The table lists the distance to the site's neighbours, change in volume per atom and maximum atomic spin moment of 8 point defects in crystals that contain antimony, which we calculate with r2SCAN+rVV10 in the unnamed code.

| crystal | crystal structure | defect | mean distance to neighbours (Å) | change in volume (%) | max. spin moment of an atom (μB) |
|---|---|---|---|---|---|
| K2Al2Sb2O7 | P-3m1 | Si-doped, cell of 26 atoms | 1.65 | −1.3 | 0.09 |
| PbSb2O6 | P-31m | W-doped, cell of 54 atoms | 1.97 | −0.2 | 0.38 |
| Sb2S3 | Pnma | V-doped, cell of 40 atoms | 2.47 | −2.5 | 1.86 |
| Sb2Te3 | R-3m | Re-doped, cell of 35 atoms | 2.74 | −1.8 | 1.22 |
| Sb2Te2Se | R-3m | 12.5% Ti | 2.77 | −1.2 | 0.84 |
| Ge2Sb2Te5 | P-3m1 | Mn-doped, cell of 36 atoms | 2.78 | −0.5 | 4.47 |
| GeSb2Te4 | R3m | W-doped, cell of 28 atoms | 2.82 | −1.4 | 1.98 |
| Ti2GaPt2Sb | I-42d | V-doped, cell of 24 atoms | 2.86 | −0.2 | 1.54 |

The maximum atomic spin moment reaches its maximum for Mn-doped Ge2Sb2Te5 (4.47 μB) and its minimum for Si-doped K2Al2Sb2O7 (0.09 μB). Crystals with a larger distance to the site's neighbours mostly have a larger maximum atomic spin moment as well. One exception involves Sb2Te2Se with 12.5% Ti and V-doped Sb2S3. The distance to the site's neighbours of Sb2Te2Se with 12.5% Ti is larger (2.77 Å against 2.47 Å), but its maximum atomic spin moment is smaller (0.84 μB against 1.86 μB).